### Computed maximum gap near the Fermi level and distance to the site's neighbours, point defects in crystals that contain sulfur

For 12 point defects in crystals that contain sulfur, the maximum gap near the Fermi level and distance to the site's neighbours below were calculated with r2SCAN in VASP.

| crystal | crystal structure | defect | max. gap near the Fermi level (eV) | mean distance to neighbours (Å) |
|---|---|---|---|---|
| KLaSiS4 | P2_1/m | Ba-doped, cell of 28 atoms | 2.87 | 3.16 |
| MgS | rock salt | 3.7% As | 2.55 | 2.66 |
| AlAgS2 | I-42d | O-doped, cell of 32 atoms | 2.26 | 2.46 |
| Mg2SeS | P3m1 | As-doped, cell of 32 atoms | 2.17 | 2.60 |
| MgZnCd2S4 | Pm | 12.5% Cl | 1.84 | 2.64 |
| CdS | zinc blende | 12.5% I | 1.35 | 2.99 |
| Cd3HgS4 | P-43m | Zn-doped, cell of 32 atoms | 1.19 | 2.36 |
| Bi2S2O | – | 12.5% P, sheet | 0.99 | 2.57 |
| Pb2SeS | C2/m | 12.5% Al | 0.78 | 2.63 |
| Zn2TeS | P3m1 | 25% Al | 0.71 | 2.68 |
| SnSeS | C2 | Al-doped, cell of 24 atoms | 0.66 | 2.55 |
| ZrSn2S6 | – | 16.7% P, sheet | 0.35 | 2.65 |

No clear link between maximum gap near the Fermi level and distance to the site's neighbours appears in these data. Split the table: 3 crystals contain magnesium, with a mean maximum gap near the Fermi level of 2.19 eV. The others average 1.24 eV.